# Effective electron mass, minimum direct gap, mean nearest-neighbour distance and formation energy of crystals that contain oxygen

The table below lists effective electron mass, minimum direct gap, mean nearest-neighbour distance and formation energy for 6 crystals that contain oxygen, calculated with revTPSS in VASP.

| crystal | electron mass (mₑ) | minimum direct gap (eV) | mean nearest-neighbour distance (Å) | formation energy (eV/atom) |
|---|---|---|---|---|
| ZrSi3O8 (C2/m) | 1.17 | 3.156 | 1.813 | -2.7680 |
| Cs3NbO8 (I-42m) | 2.26 | 3.017 | 1.928 | -1.3629 |
| WO3 (P2_1/c) | 0.47 | 1.482 | 1.813 | -1.9701 |
| Sr2PbO4 (I4/mmm) | 0.38 | 1.762 | 2.209 | -2.0419 |
| LiBiO3 (R-3c) | 0.49 | 0.773 | 1.954 | -1.2045 |
| LiBiO3 (R-3) | 0.34 | 1.490 | 2.107 | -1.2384 |

The largest minimum direct gap in the table belongs to ZrSi3O8 (3.156 eV), the smallest to LiBiO3 (R-3c) (0.773 eV). Minimum direct gap and formation energy run against each other here: a larger minimum direct gap mostly comes with a lower formation energy. Compare Cs3NbO8 with WO3: minimum direct gap 3.017 eV against 1.482 eV, so Cs3NbO8 has the larger minimum direct gap. Its formation energy, -1.3629 eV/atom, is still higher than the -1.9701 eV/atom of WO3. With minimum direct gap at 1.482 eV and 1.490 eV, WO3 and LiBiO3 (R-3) are almost equal there, yet their formation energy differs: -1.9701 eV/atom against -1.2384 eV/atom.